The table below lists the volume per atom and phonon-limited resistivity at 300 K of 10 crystals of space group Fm-3m. All values were calculated with r2SCAN in the unnamed code.

```
crystal	volume per atom (Å³)	resistivity from phonons at 300 K (μΩ cm)
AlAg7	17.0	5.00
Ba2ZrTaO6	14.3	16.18
Cu7Ge	11.9	6.32
Al7Pt	15.3	10.26
Sc6In2O	20.1	64.43
Cu7Rh	11.8	6.26
AlCu7	11.8	3.47
TaNb3	18.0	18.16
Rh7Sn	14.4	9.81
SrMg3	28.4	23.36
```

The phonon-limited resistivity at 300 K spans a range from 3.47 μΩ cm for AlCu7 up to 64.43 μΩ cm for Sc6In2O. These are the lowest and highest values in the table. There is a tendency in the table: where the volume per atom is larger, the phonon-limited resistivity at 300 K is usually higher as well. It is a tendency, not a strict law, so some crystals may not follow it. We can see an exception when we compare AlAg7 with Ba2ZrTaO6. AlAg7 has the larger volume per atom (17.0 Å³ against 14.3 Å³), and yet its phonon-limited resistivity at 300 K of 5.00 μΩ cm is lower than the 16.18 μΩ cm of Ba2ZrTaO6. Taking the mean phonon-limited resistivity at 300 K over the 3 crystals that contain copper gives 5.35 μΩ cm. For the remaining crystals, the mean is 21.03 μΩ cm.